For 6 molybdenum-doped crystals that contain sulfur we calculated the change in volume per atom and substitution energy with PBEsol, using the unnamed plane-wave code. The results are collected in the table below.

```
crystal,crystal structure,defect,change in volume (%),substitution energy (eV)
ZnS,wurtzite,"Mo-doped, cell of 36 atoms",0.4,3.75
TiS,WC type,"Mo-doped, cell of 36 atoms",-0.2,2.16
Cu2ZnSnS4,I-42m,"Mo-doped, cell of 40 atoms",0.9,2.06
TaAgS3,Cmcm,"Mo-doped, cell of 30 atoms",-0.8,1.75
NbPS4,I-4,"Mo-doped, cell of 48 atoms",-0.3,1.20
Nb3S4,P6_3/m,"Mo-doped, cell of 28 atoms",-0.5,0.95
```

Of the crystals listed, Mo-doped ZnS has the highest substitution energy (3.75 eV) and Mo-doped Nb3S4 has the lowest substitution energy (0.95 eV). Sorting by substitution energy and by change in volume per atom gives broadly similar orders, since crystals with a higher substitution energy tend to have a larger change in volume per atom. Mo-doped ZnS and Mo-doped Cu2ZnSnS4 go against this tendency. The substitution energy of Mo-doped ZnS (3.75 eV) is higher than that of Mo-doped Cu2ZnSnS4 (2.06 eV), yet its change in volume per atom (0.4 %) is smaller than the change in volume per atom of Mo-doped Cu2ZnSnS4 (0.9 %). The pure elements serve as the source and sink for exchanged atoms, and all defects are neutral.